PET-MAD-S 1.6 calculations in UPET give the bulk modulus and maximum zone-centre phonon frequency without LO shift of the 7 crystals that contain tin listed here.

| crystal | structure | bulk modulus (GPa) | max. phonon at Γ, no LO shift (cm⁻¹) |
|---|---|---|---|
| WGe2SnO8 | Cmm2 | 196 | 780.68 |
| Si5GeSnC5 | Cm | 172 | 815.15 |
| Mg2GeSnN4 | Pc | 138 | 726.44 |
| ScCuSn | half-Heusler | 85 | 225.90 |
| Cd2Sn2Se3S | R3m | 59 | 213.50 |
| Mg2Sn2Te3S | Pmmm | 47 | 238.26 |
| ZnSnSb2 | I-42d | 45 | 203.77 |

As a rule, where the bulk modulus is higher, the maximum zone-centre phonon frequency without LO shift is higher too. Exceptions exist. For WGe2SnO8, the bulk modulus is 196 GPa and the maximum zone-centre phonon frequency without LO shift 780.68 cm⁻¹, for Si5GeSnC5 they are 172 GPa and 815.15 cm⁻¹, so the bulk modulus of WGe2SnO8 is higher while its maximum zone-centre phonon frequency without LO shift is lower.